Below are the mean nearest-neighbour distance and density of 13 crystals that contain chlorine, each obtained from a SevenNet-l3i5 calculation in SevenNet.

| crystal | structure | mean nearest-neighbour distance (Å) | density (g/cm³) |
|---|---|---|---|
| FeBiCl | Pmn2_1 | 2.426 | 7.6 |
| SrBiClO2 | Cmcm | 2.497 | 5.8 |
| In4PClO4 | C2/m | 2.268 | 5.3 |
| Cu2BrCl | P3m1 | 2.362 | 4.7 |
| BaClF | P4/nmm | 2.879 | 4.4 |
| Ba3SrCl4F4 | I4mm | 2.794 | 4.2 |
| Cs2Sn2Br3Cl3 | P4mm | 3.072 | 3.7 |
| Rb2CdPbCl6 | P4/mmm | 2.888 | 3.5 |
| Cs2CdCl4 | I4/mmm | 2.906 | 3.5 |
| Rb2WCl6 | Fm-3m | 2.673 | 3.5 |
| Mg4AsCl5 | P-62m | 2.533 | 2.3 |
| AlCl3 | ReO3 type | 2.366 | 2.1 |
| ZnBe2Cl6 | C222 | 2.057 | 1.9 |

Across these crystals, the mean nearest-neighbour distance does not follow the density in any clear way.